The following table contains 6 crystals of space group P2/m that contain nitrogen. For each, the density and lattice parameter b were computed with PET-OMat-S in UPET 0.3.1.

```
crystal	density (g/cm³)	b (Å)
TiNb2MoN4	7.6	2.92
ZrNbMo2N4	8.2	2.94
HfNb2MoN4	9.7	2.97
ScAl2InN4	5.4	3.08
HfTiN2	9.8	3.12
TaNb2N3	10.3	3.14
```

A larger lattice parameter b mostly goes together with a higher density in this table. The tendency does not hold for ScAl2InN4 and ZrNbMo2N4: with 3.08 Å the lattice parameter b of ScAl2InN4 is larger than the 2.94 Å of ZrNbMo2N4, while the density of ScAl2InN4, 5.4 g/cm³, is lower than that of ZrNbMo2N4, 8.2 g/cm³. No crystal in the table exceeds the lattice parameter b of TaNb2N3, which is 3.14 Å, and none falls below that of TiNb2MoN4, which is 2.92 Å.